## Table: maximum gap near the Fermi level and maximum atomic spin moment of point defects in crystals that contain strontium

The table lists maximum gap near the Fermi level and maximum atomic spin moment for 7 point defects in crystals that contain strontium. All values were calculated with PBEsol in VASP 6.6.1. The crystal structures were relaxed beforehand with PBE.

| crystal | crystal structure | defect | max. gap near the Fermi level (eV) | max. spin moment of an atom (μB) |
|---|---|---|---|---|
| BaSrTi2O6 | P4mm | P-doped, cell of 40 atoms | 0.89 | 0.30 |
| Sr5ZrTi4O15 | R-3m | Ti vacancy (site 2 of 2), cell of 24 atoms | 2.25 | 0.45 |
| Sr2Ta2O7 | Fd-3m | Sr vacancy, cell of 43 atoms | 2.42 | 0.51 |
| SrHfO3 | I4/mcm | Bi-doped, cell of 40 atoms | 2.87 | 0.51 |
| SrSb2O6 | P-31m | Sb vacancy, cell of 26 atoms | 2.03 | 0.58 |
| SrC2 | I4/mmm | C vacancy, cell of 23 atoms | 1.07 | 0.76 |
| SrWO4 | I4_1/a | W vacancy, cell of 23 atoms | 1.49 | 1.27 |

There is no clear link between maximum gap near the Fermi level and maximum atomic spin moment in these data. The largest maximum gap near the Fermi level in the table belongs to Bi-doped SrHfO3. The smallest belongs to P-doped BaSrTi2O6.